This page collects calculated values of band gap, elastic constant C44 and shear modulus for 15 crystals with the half-Heusler structure. All calculations were carried out in Quantum ESPRESSO 7.5 with PBEsol.

```
crystal,band gap (eV),C44 (GPa),shear modulus (GPa)
HfIrAs,0.000,70.6,62
HfNiGe,0.584,91.4,89
ScNiBi,0.185,56.3,60
TaRuBi,0.528,52.4,58
TiPdSn,0.503,62.6,53
AlCuIr,0.000,7.4,9
ScPdAs,0.501,60.5,44
TiIrAs,0.863,80.6,65
TaTlPt,1.003,65.2,58
ScRhSe,0.000,46.1,41
NbInPt,0.520,72.9,66
ZnAlCo,0.000,32.1,35
TiPdGe,0.706,77.6,55
VNiAs,0.000,48.2,42
CdPtPb,0.000,20.7,22
```

Splitting the table by whether the crystals contain titanium gives mean band gaps of 0.691 eV for those 3 and 0.277 eV for the rest. Crystals with a larger band gap tend to have a higher elastic constant C44 as well, although the trend is not without exceptions. The trend does not hold for TaRuBi and HfIrAs. Although the band gap of TaRuBi is larger (0.528 eV compared with 0.000 eV), its elastic constant C44 of 52.4 GPa is lower than the 70.6 GPa of HfIrAs. A second departure is seen for TaTlPt relative to HfNiGe: the band gap of TaTlPt is larger, 1.003 eV versus 0.584 eV, whereas its elastic constant C44 is lower, 65.2 GPa versus 91.4 GPa.